The table lists the density and net spin moment per atom of 14 crystals of two elements, calculated with PBE in VASP.

| crystal | structure | density (g/cm³) | net moment per atom (μB) |
|---|---|---|---|
| Al4Co | R-3m | 3.74 | 0.12 |
| NiO | P4_2/mnm | 5.20 | 0.92 |
| VO | R-3m | 5.76 | 0.00 |
| DyAl2 | cubic Laves | 5.84 | 1.59 |
| GdY | R-3m | 6.30 | 3.64 |
| VGe3 | Pm-3n | 6.74 | 0.44 |
| CrSb2 | Pnnm | 6.91 | 0.95 |
| FeGe | C2/m | 7.72 | 0.71 |
| Fe9Co7 | Pm-3m | 8.26 | 2.30 |
| Fe2Ni3 | C2/m | 8.50 | 1.41 |
| VAg3 | Cu3Au type | 8.83 | 0.88 |
| NiRu | Cmmm | 10.40 | 0.06 |
| Co2Ir | C2/c | 14.08 | 1.14 |
| RuOs | Cmmm | 16.56 | 0.53 |

No crystal in the table exceeds the net spin moment per atom of GdY, 3.64 μB, and none falls below that of VO, 0.00 μB. Across these crystals, the net spin moment per atom varies without a clear dependence on the density.